The table covers 7 films with (010) faces. Each row gives surface energy, work function, density of states near the Fermi level and mean nearest-neighbour distance as calculated with r2SCAN, using VASP 6.6.1.

| crystal | crystal structure | film | surface energy (J/m²) | work function (eV) | DOS within 0.2 eV of the Fermi level (states/eV per atom) | mean nearest-neighbour distance (Å) |
|---|---|---|---|---|---|---|
| Hf3Ti2C5(010) | Immm | 6.8 Å | 1.8 | 4.0 | 0.2 | 2.206 |
| CoPtSiGe(010) | Pmc2_1 | 6.0 Å | 1.9 | 4.6 | 0.5 | 2.289 |
| Ta2WMo2(010) | Fmmm | 4.6 Å | 2.9 | 4.6 | 1.1 | 2.619 |
| TiTaAl2C4(010) | C2/m | 7.7 Å | 2.9 | 4.8 | 0.3 | 2.094 |
| W3MoSi8(010) | Cmmm | 7.8 Å | 2.6 | 4.6 | 0.5 | 2.523 |
| Ag2Pd3Sn(010) | C2/m | 6.2 Å | 1.2 | 4.5 | 0.4 | 2.735 |
| BaN2(010) | C2/c | 6.5 Å | 0.6 | 1.8 | 0.6 | 1.698 |

The work function is largest for TiTaAl2C4(010), at 4.8 eV, and smallest for BaN2(010), at 1.8 eV. The work function and the surface energy mostly go together. A larger work function usually comes with a higher surface energy. Compare Ag2Pd3Sn(010) with Hf3Ti2C5(010). The work function is 4.5 eV for Ag2Pd3Sn(010) and 4.0 eV for Hf3Ti2C5(010). The surface energy is 1.2 J/m² and 1.8 J/m². So Ag2Pd3Sn(010) has the larger work function and yet the lower surface energy.